The entries in the table are the mean nearest-neighbour distance and surface energy of 21 films with (11-20) faces, computed with PET-MAD-S 1.6 in UPET.

```
crystal,crystal structure,film,mean nearest-neighbour distance (Å),surface energy (J/m²)
CaHgI2F2(11-20),R-3m,3.9 Å,2.396,0.1
SnPb2TeS2(11-20),P3m1,4.3 Å,2.711,0.2
HgZnTe2(11-20),R3m,11.3 Å,2.670,0.2
ZnCd2Te2S(11-20),P3m1,4.3 Å,2.526,0.3
Zn2HgTe2Se(11-20),P3m1,6.4 Å,2.563,0.3
MgCdSe2(11-20),R3m,8.6 Å,2.548,0.4
Zn4CdSeS4(11-20),R3m,5.8 Å,2.309,0.5
Pb2TeS(11-20),R-3m,6.5 Å,2.876,0.5
GaAlAs2(11-20),R3m,14.0 Å,2.442,0.8
AlIn4P5(11-20),R3m,6.1 Å,2.469,0.8
PtSb2(11-20),P-3m1,7.9 Å,2.616,0.9
InCuO2(11-20),P6_3/mmc,6.7 Å,1.893,1.0
CdAs2O6(11-20),P-31m,7.3 Å,1.818,1.2
W2MoN3(11-20),P-6m2,8.5 Å,2.105,2.0
CoPtO2(11-20),R-3m,7.0 Å,1.888,2.1
Hf(11-20),hcp,9.6 Å,3.055,2.1
HfTa(11-20),R-3m,10.6 Å,2.895,2.1
TiRh(11-20),WC type,10.0 Å,2.565,2.1
WP(11-20),WC type,9.6 Å,2.410,2.4
IrRu(11-20),WC type,4.1 Å,2.455,3.2
TiTaCN(11-20),R3m,9.2 Å,2.094,3.3
```

If the crystals are sorted by mean nearest-neighbour distance, their surface energy shows no clear pattern. With 2.876 Å and 2.895 Å, Pb2TeS(11-20) and HfTa(11-20) are close in mean nearest-neighbour distance, yet their surface energy is 0.5 J/m² and 2.1 J/m² respectively.